**Calculated ionisation energy, electron affinity and minimum direct gap of films with (10-10) faces**

All entries in the table come from PBEsol calculations in GPAW 26.7.0 and give the ionisation energy, electron affinity and minimum direct gap of 10 films with (10-10) faces. Before the property calculations, each structure was relaxed with r2SCAN.

```
crystal           crystal structure             film  ionisation energy (eV)  electron affinity (eV)  minimum direct gap (eV)
SiC(10-10)                   P6_3mc  5.3 Å, H-capped                     5.0                     1.8                     3.16
CsCdBr3(10-10)             P6_3/mmc           19.8 Å                     5.8                     2.9                     2.93
MgCd5SeS5(10-10)               P31m            6.2 Å                     6.2                     4.0                     2.15
ZnHgS2(10-10)                P6_3mc            3.4 Å                     5.5                     4.1                     1.41
ZnSe(10-10)                wurtzite           13.8 Å                     5.7                     4.1                     1.60
KBiS2(10-10)                   R-3m            7.2 Å                     4.4                     4.2                     0.16
Cd3TeSe2(10-10)              P6_3mc           11.4 Å                     5.4                     4.5                     0.91
HgSe(10-10)                  P3_121            9.8 Å                     5.8                     4.6                     1.26
ZnO(10-10)                 wurtzite            5.7 Å                     5.9                     4.6                     1.30
KAlMo2O8(10-10)               P-3m1            9.7 Å                     6.4                     5.9                     0.63
```

The electron affinity is usually smaller where the minimum direct gap is larger. HgSe(10-10) runs against this trend: its minimum direct gap is larger than that of KBiS2(10-10) (1.26 eV against 0.16 eV), yet its electron affinity is larger (4.6 eV against 4.2 eV).